## Mean nearest-neighbour distance, formation energy and density of crystals that contain silicon

Calculations with PBE in the unnamed plane-wave code were carried out for 7 crystals that contain silicon, and the resulting mean nearest-neighbour distance, formation energy and density are collected in the table. No calculation is needed for the mean atomic mass, which is fixed by the formula of each crystal.

```json
[
  {"crystal": "Si2SnO6", "structure": "C2", "mean nearest-neighbour distance (Å)": 1.6680, "formation energy (eV/atom)": -2.276, "density (g/cm³)": 3.4, "mean atomic mass (u)": 30},
  {"crystal": "Pt8Si3Ge", "structure": "P4/mmm", "mean nearest-neighbour distance (Å)": 2.4958, "formation energy (eV/atom)": -0.633, "density (g/cm³)": 14.7, "mean atomic mass (u)": 143},
  {"crystal": "ZrCo6Si3Ge3", "structure": "P-6m2", "mean nearest-neighbour distance (Å)": 2.3999, "formation energy (eV/atom)": -0.410, "density (g/cm³)": 7.5, "mean atomic mass (u)": 57},
  {"crystal": "SrSi2", "structure": "P4_332", "mean nearest-neighbour distance (Å)": 2.6894, "formation energy (eV/atom)": -0.368, "density (g/cm³)": 3.4, "mean atomic mass (u)": 48},
  {"crystal": "TaCoSi2", "structure": "Pmmm", "mean nearest-neighbour distance (Å)": 2.5534, "formation energy (eV/atom)": -0.214, "density (g/cm³)": 9.2, "mean atomic mass (u)": 74},
  {"crystal": "Si2Ge3Sn", "structure": "Cm", "mean nearest-neighbour distance (Å)": 2.4582, "formation energy (eV/atom)": 0.066, "density (g/cm³)": 4.5, "mean atomic mass (u)": 65},
  {"crystal": "SiGe", "structure": "Iba2", "mean nearest-neighbour distance (Å)": 2.3977, "formation energy (eV/atom)": 0.174, "density (g/cm³)": 4.2, "mean atomic mass (u)": 50}
]
```

- In terms of formation energy, SiGe comes out on top with 0.174 eV/atom, and Si2SnO6 at the bottom with -2.276 eV/atom.
- Within this table, mean atomic mass cannot be predicted from formation energy in any evident way.
- The 4 crystals that contain germanium have a mean formation energy of -0.201 eV/atom. For the remaining crystals it is -0.953 eV/atom.

PBE usually gives volumes slightly larger than measured, and so densities slightly too low.